Calculated surface energy and work function of films with (010) faces that contain aluminium

For 10 films with (010) faces that contain aluminium, we calculated surface energy and work function with PBE in CP2K. The results are in the table.

```
crystal         crystal structure    film  surface energy (J/m²)  work function (eV)
Al3Ga2(010)                  C2/m   5.9 Å                   0.68               4.185
KLaAl8(010)                  C2/m   8.9 Å                   0.79               3.635
Al7Cu(010)                   Cmmm   5.8 Å                   0.96               4.202
AlAu(010)                  P2_1/m   7.0 Å                   1.04               4.259
Al2Ni3Sb2(010)                 Cm   7.9 Å                   1.08               4.479
Al6Co(010)                   Immm   3.8 Å                   1.12               4.155
Al3Ni2Cu(010)                Cmmm  12.3 Å                   1.50               4.492
TiAl2(010)                   Cmmm  12.1 Å                   1.57               4.217
TiTaAl4(010)                 Amm2   7.9 Å                   1.98               4.318
AlMo3(010)                   Immm   6.6 Å                   2.42               4.803
```

In work function, KLaAl8(010) sits at the bottom with 3.635 eV. AlMo3(010) sits at the top with 4.803 eV. A higher surface energy tends to go with a larger work function. TiAl2(010) and Al2Ni3Sb2(010) break the trend. With 1.57 J/m², the surface energy of TiAl2(010) is higher than the 1.08 J/m² of Al2Ni3Sb2(010). The work function of TiAl2(010) is smaller, though: 4.217 eV against 4.479 eV.